Listed below are 14 crystals of four elements with their mean nearest-neighbour distances. The values were calculated in UPET at the PET-OMat-S level. No calculation was needed for the mean atomic mass, which followed from the formula.

\begin{tabular}{lrr}
\hline
crystal & mean atomic mass (u) & mean nearest-neighbour distance (Å) \\
\hline
Zn3PbTe2Se2 (R3m) & 102.1 & 2.61 \\
TaWSi3Ge (P4mm) & 86.9 & 2.66 \\
Hf2WMoN4 (C2/m) & 86.6 & 2.22 \\
In4SbP2N (R3m) & 82.1 & 2.46 \\
YbNi2SiGe (I4mm) & 78.2 & 2.45 \\
AlW3Mo2N6 (Cm) & 71.2 & 2.11 \\
Fe3CoNiPd (Cm) & 65.3 & 2.51 \\
Al2GaIn5P8 (Amm2) & 59.1 & 2.45 \\
Sr2MgReO6 (Fm-3m) & 48.2 & 2.12 \\
Sr2MgWO6 (I4/m) & 47.9 & 2.10 \\
HfVRu2O8 (P-4m2) & 46.6 & 1.98 \\
HfTi5Cr2N8 (I4/mmm) & 39.6 & 2.07 \\
ZrSiGe2O8 (Cmm2) & 32.7 & 1.87 \\
YScAl2N4 (Pmmm) & 30.5 & 2.20 \\
\hline
\end{tabular}

No crystal in the table had a mean nearest-neighbour distance above that of TaWSi3Ge, which was 2.66 Å, or below that of ZrSiGe2O8, which was 1.87 Å. Where the mean atomic mass was higher, the mean nearest-neighbour distance was usually larger too.

One counterexample was Hf2WMoN4, whose mean atomic mass of 86.6 u was higher than that of Fe3CoNiPd, at 65.3 u. Its mean nearest-neighbour distance, 2.22 Å, was nevertheless smaller than the 2.51 Å found for Fe3CoNiPd. A further exception was found for Sr2MgWO6 and YScAl2N4: Sr2MgWO6 had the higher mean atomic mass (47.9 u against 30.5 u), yet its mean nearest-neighbour distance was smaller than that of YScAl2N4 (2.10 Å against 2.20 Å).